## Selected crystals that contain sulfur: calculated mean nearest-neighbour distance and minimum direct gap

This table contains calculated mean nearest-neighbour distance and minimum direct gap for 8 crystals that contain sulfur. Method: PBEsol. Code: SIESTA 5.4.2. The mean atomic mass is not a calculated result. It follows from the chemical formula.

| crystal | structure | mean nearest-neighbour distance (Å) | minimum direct gap (eV) | mean atomic mass (u) |
|---|---|---|---|---|
| BaCu2S2 | I4/mmm | 2.552 | 0.4 | 66 |
| K2TiSb2S6 | P-3 | 2.629 | 0.7 | 51 |
| SrAu2S4 | I4_1/a | 2.464 | 0.8 | 87 |
| Mg2TeS | P4/mmm | 2.802 | 1.2 | 52 |
| CdS | R3m | 2.527 | 1.2 | 72 |
| ScCuS2 | P3m1 | 2.329 | 1.5 | 43 |
| MgZn4CdS6 | R3m | 2.362 | 1.8 | 49 |
| CsSO2F | Pnma | 1.877 | 4.3 | 43 |

No crystal in the table exceeds CsSO2F in minimum direct gap (4.3 eV), and none falls below BaCu2S2 (0.4 eV). Crystals with a larger minimum direct gap tend to have a smaller mean nearest-neighbour distance. A deviation: Mg2TeS has minimum direct gap 1.2 eV and mean nearest-neighbour distance 2.802 Å, while BaCu2S2 has minimum direct gap 0.4 eV and mean nearest-neighbour distance 2.552 Å. Although the minimum direct gap of Mg2TeS is larger, its mean nearest-neighbour distance is larger.